Using the unnamed code with PBEsol, I calculated the outward shift of the neighbours, maximum shift of a host atom and defect formation energy of 10 point defects in crystals that contain oxygen, and these are the values.

```json
[
  {"crystal": "La3SO3", "crystal structure": "R-3", "defect": "S vacancy, cell of 27 atoms", "mean outward shift of neighbours (Å)": 0.0, "max. shift of a host atom (Å)": 0.027, "defect formation energy (eV)": 4.91},
  {"crystal": "GeSn3O8", "crystal structure": "Cmmm", "defect": "Ge-on-Sn antisite (site 1 of 2), cell of 48 atoms", "mean outward shift of neighbours (Å)": -0.1, "max. shift of a host atom (Å)": 0.122, "defect formation energy (eV)": 0.40},
  {"crystal": "Sr2AlMoO6", "crystal structure": "Fm-3m", "defect": "Al-on-Mo antisite, cell of 40 atoms", "mean outward shift of neighbours (Å)": 0.0, "max. shift of a host atom (Å)": 0.135, "defect formation energy (eV)": -3.01},
  {"crystal": "SrTiO3", "crystal structure": "P6_3/mmc", "defect": "Sr vacancy (9-fold site), cell of 29 atoms", "mean outward shift of neighbours (Å)": 0.0, "max. shift of a host atom (Å)": 0.169, "defect formation energy (eV)": 9.09},
  {"crystal": "SnO2", "crystal structure": "Pbcn", "defect": "O vacancy, cell of 47 atoms", "mean outward shift of neighbours (Å)": -0.1, "max. shift of a host atom (Å)": 0.209, "defect formation energy (eV)": 3.87},
  {"crystal": "ScGaCu2O4", "crystal structure": "P-3m1", "defect": "Ga vacancy, cell of 31 atoms", "mean outward shift of neighbours (Å)": 0.2, "max. shift of a host atom (Å)": 0.223, "defect formation energy (eV)": 6.60},
  {"crystal": "AlGa3O6", "crystal structure": "R3", "defect": "Al vacancy, cell of 39 atoms", "mean outward shift of neighbours (Å)": 0.2, "max. shift of a host atom (Å)": 0.228, "defect formation energy (eV)": 12.34},
  {"crystal": "TiIr2WO8", "crystal structure": "Immm", "defect": "Ir vacancy, cell of 23 atoms", "mean outward shift of neighbours (Å)": 0.2, "max. shift of a host atom (Å)": 0.252, "defect formation energy (eV)": 0.58},
  {"crystal": "BaHfSO2", "crystal structure": "P4mm", "defect": "Hf vacancy, cell of 29 atoms", "mean outward shift of neighbours (Å)": 0.3, "max. shift of a host atom (Å)": 0.370, "defect formation energy (eV)": 14.19},
  {"crystal": "HfTi3O8", "crystal structure": "Immm", "defect": "Ti vacancy (site 1 of 2), cell of 35 atoms", "mean outward shift of neighbours (Å)": 0.3, "max. shift of a host atom (Å)": 0.575, "defect formation energy (eV)": 13.82}
]
```

Broadly, the outward shift of the neighbours rises with the defect formation energy across the table, though not in every case. An exception to this tendency: the Sr vacancy in SrTiO3 has a defect formation energy of 9.09 eV, above the 0.58 eV of the Ir vacancy in TiIr2WO8, but its outward shift of the neighbours (0.0 Å) is smaller than that of the Ir vacancy in TiIr2WO8 (0.2 Å).